**Table of substitution energy, distance to the site's neighbours and change in volume per atom for point defects in crystals that contain oxygen**

The table below holds substitution energy, distance to the site's neighbours and change in volume per atom for 10 point defects in crystals that contain oxygen. All values were calculated with PBEsol using the unnamed plane-wave code.

```
crystal     crystal structure                      defect  substitution energy (eV)  mean distance to neighbours (Å)  change in volume (%)
InCu7O4                  C2/m   N-doped, cell of 24 atoms                      2.53                            1.805                -1.968
SrZrO3                   Pnma  Ta-doped, cell of 40 atoms                      2.30                            2.014                -0.679
CaV2O6                   C2/m   S-doped, cell of 54 atoms                      2.83                            2.062                -0.413
BaSr2Ti3O9              P-3m1  Ru-doped, cell of 30 atoms                      6.69                            1.960                -0.097
Ni2SiO4                spinel  Cu-doped, cell of 28 atoms                      0.64                            2.079                 0.336
Sc2O3                    C2/m  Sn-doped, cell of 30 atoms                      6.69                            2.119                 1.336
TaNO                     C2/m  Bi-doped, cell of 48 atoms                      7.13                            2.194                 1.406
PbTiO3                   P4mm  Ag-doped, cell of 40 atoms                     11.05                            2.054                 2.039
MgHfIn2O6               P-3m1  Sb-doped, cell of 40 atoms                      3.15                            2.331                 2.103
BiFeO3                    R3c  Zr-doped, cell of 40 atoms                     -5.12                            2.084                 2.902
```

Range of distance to the site's neighbours: from 1.805 Å for N-doped InCu7O4 to 2.331 Å for Sb-doped MgHfIn2O6. In most rows a larger change in volume per atom goes with a larger distance to the site's neighbours. Ag-doped PbTiO3 and Cu-doped Ni2SiO4 go against the trend. Change in volume per atom: 2.039 % and 0.336 %. Distance to the site's neighbours: 2.054 Å and 2.079 Å, so the distance to the site's neighbours of Ag-doped PbTiO3 is smaller. Zr-doped BiFeO3 and Bi-doped TaNO also go against the trend: Zr-doped BiFeO3 has the larger change in volume per atom (2.902 % vs. 1.406 %), but its distance to the site's neighbours is smaller (2.084 Å vs. 2.194 Å). The defects considered carry no charge, and their energies assume atoms exchanged with the pure elements.